### Table of minimum direct gaps for a set of crystals of space group R32 that contain oxygen

The table below lists the minimum direct gaps of 8 crystals of space group R32 that contain oxygen, as calculated with rSCAN in VASP. The structures used here were relaxed beforehand with PBEsol. Unlike the other columns, the mean atomic mass was not calculated but derived from the formula.

| crystal | mean atomic mass (u) | minimum direct gap (eV) |
|---|---|---|
| La2ZrPbO6 | 67 | 2.0 |
| Sc2ZrPbO6 | 48 | 2.8 |
| ZrPbBi2O6 | 81 | 1.3 |
| Y2ZrPbO6 | 57 | 2.3 |
| KBe2BO3F2 | 17 | 6.9 |
| GaIn3O6 | 51 | 2.1 |
| AlInO3 | 38 | 3.6 |
| ZrAl2PbO6 | 45 | 3.1 |

Crystals with a larger minimum direct gap tend to have a lower mean atomic mass, although the relation is not strict. One departure from the trend concerns Y2ZrPbO6 and GaIn3O6. With a minimum direct gap of 2.3 eV, Y2ZrPbO6 lies above GaIn3O6 at 2.1 eV, but its mean atomic mass, 57 u, is higher than that of GaIn3O6, 51 u. The values of minimum direct gap are bounded by those of KBe2BO3F2 and ZrPbBi2O6, at 6.9 eV and 1.3 eV respectively.